**Crystals that contain bismuth: density and mean nearest-neighbour distance**

This table collects calculated density and mean nearest-neighbour distance for 8 crystals that contain bismuth. The calculations were carried out in VASP with PBEsol. The mean atomic mass was not calculated but simply worked out from each formula. Calculations of this kind do not show whether all of these crystals can actually be made, and some of them exist only on paper.

| crystal | structure | mean atomic mass (u) | density (g/cm³) | mean nearest-neighbour distance (Å) |
|---|---|---|---|---|
| KZr2BiO6 | I-42m | 52.7 | 6.4 | 2.191 |
| KFe2BiAs | I4mm | 86.9 | 6.8 | 2.606 |
| AgBiTe2 | R-3m | 143.0 | 8.4 | 2.998 |
| BaNaSnBiO6 | F-43m | 58.4 | 6.8 | 2.229 |
| AgBiTe2 | R3m | 143.0 | 6.6 | 2.842 |
| InCu2Au2Bi | I4mm | 140.8 | 12.6 | 2.678 |
| SrZrPt2Bi2 | R3m | 164.5 | 10.8 | 2.777 |
| CdSnBiSb | R3m | 140.5 | 6.5 | 2.817 |

Crystals whose mean nearest-neighbour distance is larger mostly turn out to have a higher mean atomic mass as well. One exception concerns AgBiTe2 (R-3m) and SrZrPt2Bi2. The mean nearest-neighbour distance is larger for AgBiTe2 (R-3m) (2.998 Å) than for SrZrPt2Bi2 (2.777 Å), while the mean atomic mass of AgBiTe2 (R-3m), at 143.0 u, is lower than that of SrZrPt2Bi2, at 164.5 u.